Calculated density of states near the Fermi level and maximum atomic spin moment of point defects in crystals that contain oxygen

Calculated values (revPBE, SIESTA 5.4.2) of the density of states near the Fermi level and maximum atomic spin moment are listed for 6 point defects in crystals that contain oxygen. All structures were first relaxed with PBEsol.

\begin{tabular}{lrrrr}
\hline
crystal & crystal structure & defect & DOS within 0.4 eV of the Fermi level (states/eV per atom) & max. spin moment of an atom (μB) \\
\hline
CoO & R-3m & Ga-doped, cell of 28 atoms & 0.8 & 2.363 \\
TiV3O8 & Cmmm & Ti-on-V antisite (site 1 of 2), cell of 24 atoms & 0.4 & 1.044 \\
Sr3Fe2CuO6 & P4/mmm & O interstitial, cell of 49 atoms & 0.3 & 3.434 \\
CrO2 & P4\_2/mnm & In-doped, cell of 24 atoms & 0.3 & 2.083 \\
Cr2FeO4 & spinel & Li interstitial, cell of 29 atoms & 0.2 & 3.276 \\
Sr3ZrTiRuO9 & P3m1 & 16.7\% La & 0.2 & 1.081 \\
\hline
\end{tabular}

Density of states near the Fermi level and maximum atomic spin moment appear unrelated in these data. The maximum atomic spin moment is largest for the O interstitial in Sr3Fe2CuO6 (3.434 μB) and smallest for the Ti-on-V antisite in TiV3O8 (1.044 μB).